### Crystals of space group P-3m1: maximum atomic spin moment and formation energy

Calculations with PBE in VASP gave the maximum atomic spin moment and formation energy shown here. The table contains 6 crystals of space group P-3m1. The mean atomic mass follows directly from the formula of each crystal.

```
crystal     max. spin moment of an atom (μB)  mean atomic mass (u)  formation energy (eV/atom)
Cr2NiO3                                  3.1                    35                      -1.051
AlCoRu2                                  1.5                    72                      -0.046
Fe5Co                                    2.2                    56                       0.127
Zn4Fe2SiGe                               2.2                    59                       0.159
AlCoIr2                                  1.8                   118                      -0.288
In2Co3                                   1.8                    81                       0.206
```

A higher mean atomic mass tends to go with a smaller maximum atomic spin moment. The rule does not hold for every pair. AlCoIr2 and AlCoRu2 form an exception. The mean atomic mass of AlCoIr2 is 118 u, against 72 u for AlCoRu2. The maximum atomic spin moment of AlCoIr2 is 1.8 μB, which is larger than the 1.5 μB of AlCoRu2. The maximum atomic spin moment ranges from 1.5 μB for AlCoRu2 to 3.1 μB for Cr2NiO3.